Using PBEsol in Quantum ESPRESSO, I worked out the band gaps for 13 crystals of space group I2_12_12_1, and these calculated values make up the table below. The mean atomic mass in the table is not a calculated result, as it follows directly from the chemical formula.

```
crystal,band gap (eV),mean atomic mass (u)
GeSn,0.00,96
GaInSbP,0.25,84
SiSn,0.17,73
AlAgSeS,1.46,61
GeSeS,1.60,61
GaCuSeS,0.38,61
LaTiS2N,0.00,53
GaCuPCl,0.70,50
HfSiGeN4,2.70,48
LiGaSeS,2.45,47
ZnCdSiO4,2.11,39
Na2MgSeS,2.41,36
MgZnSiO4,3.41,26
```

In most cases a higher mean atomic mass goes with a smaller band gap. GaInSbP goes against this. Its mean atomic mass is higher than that of LaTiS2N (84 u against 53 u), yet its band gap is larger (0.25 eV against 0.00 eV). Averaged over the 4 crystals that contain silicon, the band gap is 2.10 eV, compared with 1.03 eV for the rest.